We calculated the band gaps of 10 crystals that contain chlorine. The calculations used LDA and were run in CP2K. The structures used here were relaxed with PBEsol before these calculations were made. Unlike the other columns, the mean atomic mass was not calculated. It is taken from the formula.

| crystal | structure | band gap (eV) | mean atomic mass (u) |
|---|---|---|---|
| Rb2TiCl6 | Fm-3m | 2.00 | 48 |
| Ca2SbCl | P3m1 | 1.23 | 59 |
| CsCl | rock salt | 4.61 | 84 |
| CdHClO | P6_3mc | 2.25 | 41 |
| K3Na2Cl5 | Immm | 4.69 | 34 |
| CsRb3Cl4 | Pm-3m | 4.38 | 66 |
| RbCl | rock salt | 4.56 | 60 |
| Mg2Ge2N3Cl3 | R3 | 1.72 | 34 |
| CsMgCl3 | P6_3/mmc | 4.90 | 53 |
| La5Pb3Cl | P6_3/mcm | 0.00 | 150 |

No clear link between the band gap and the mean atomic mass appears in these results. At the top of the range in band gap is CsMgCl3, with 4.90 eV. At the bottom is La5Pb3Cl, with 0.00 eV. A similar band gap does not mean a similar mean atomic mass. CsCl has 4.61 eV and K3Na2Cl5 has 4.69 eV, but their mean atomic masses are 84 u and 34 u. The band gaps here come from LDA. They are usually smaller than measured values.